### Ionisation energy and minimum direct gap for films that contain cadmium

The table lists ionisation energy and minimum direct gap for 10 films that contain cadmium. I calculated all values with PBE+D3(BJ) in CP2K. Structural relaxation was done separately, with PBE.

| crystal | crystal structure | film | ionisation energy (eV) | minimum direct gap (eV) |
|---|---|---|---|---|
| CdHg4TeSe4(010) | Imm2 | 9.0 Å | 5.251 | 0.6 |
| BaCdSbF(100) | P4/nmm | 4.6 Å | 3.675 | 0.7 |
| In4CdAs4S(11-20) | R3m | 6.5 Å | 5.036 | 0.9 |
| ZnCdO2(11-20) | R3m | 5.1 Å | 5.750 | 1.1 |
| Ga4CdAs4Se(11-20) | R3m | 8.2 Å | 5.115 | 1.1 |
| Zn2CdSe3(11-20) | P3m1 | 8.3 Å | 5.768 | 1.6 |
| ZnCd2S3(11-20) | P3m1 | 8.1 Å | 6.042 | 1.9 |
| ZnCdSe2(11-20) | P3m1 | 4.2 Å | 6.051 | 2.4 |
| ZnCdTeSe(11-20) | P3m1 | 4.3 Å | 5.612 | 2.5 |
| MgCdS2(11-20) | P3m1 | 6.2 Å | 6.296 | 2.6 |

Of all entries, MgCdS2(11-20) has the highest ionisation energy (6.296 eV) and BaCdSbF(100) the lowest (3.675 eV). Where the minimum direct gap is larger, the ionisation energy is mostly higher as well. Compare In4CdAs4S(11-20) and CdHg4TeSe4(010). The minimum direct gap of In4CdAs4S(11-20) is larger (0.9 eV against 0.6 eV), but its ionisation energy, 5.036 eV, is lower than that of CdHg4TeSe4(010), 5.251 eV. Averaged over the 5 crystals that contain zinc, the ionisation energy is 5.845 eV. For the others it is 5.075 eV.